**Crystals of four elements compared by formation energy, minimum direct gap and volume per atom**

Values: formation energy, minimum direct gap and volume per atom of 8 crystals of four elements, obtained from PBEsol calculations run in VASP. Unlike the other columns, the mean atomic mass is fixed by the formula. Calculations of this kind leave open whether all these crystals can be made. Some are known only on paper.

\begin{tabular}{lrrrrr}
\hline
crystal & structure & formation energy (eV/atom) & mean atomic mass (u) & minimum direct gap (eV) & volume per atom (Å³) \\
\hline
SnPb4TeS4 & R3m & -0.49 & 120.3 & 0.15 & 26.7 \\
GaIn3As2P2 & P-4m2 & -0.22 & 78.2 & 0.17 & 25.4 \\
Al4Ga2AsP5 & Cm & -0.49 & 39.8 & 1.54 & 20.7 \\
B5SbAs2P2 & R3m & -0.02 & 38.8 & 1.71 & 13.6 \\
Zn2Be3Cd2S7 & R3m & -0.78 & 43.4 & 1.73 & 18.4 \\
ZrHf2Pb3O9 & P4/mmm & -2.59 & 80.9 & 2.38 & 14.0 \\
LaLuV2O8 & I-4m2 & -3.10 & 45.3 & 2.93 & 13.7 \\
MgHfAl4N6 & Cm & -1.46 & 32.9 & 3.78 & 11.4 \\
\hline
\end{tabular}

Where the minimum direct gap is larger, the volume per atom tends to be smaller. Compare ZrHf2Pb3O9 and B5SbAs2P2: the minimum direct gap is 2.38 eV against 1.71 eV, so larger for ZrHf2Pb3O9, but the volume per atom of ZrHf2Pb3O9, 14.0 Å³, is larger than the 13.6 Å³ of B5SbAs2P2. The largest minimum direct gap belongs to MgHfAl4N6 (3.78 eV), the smallest to SnPb4TeS4 (0.15 eV).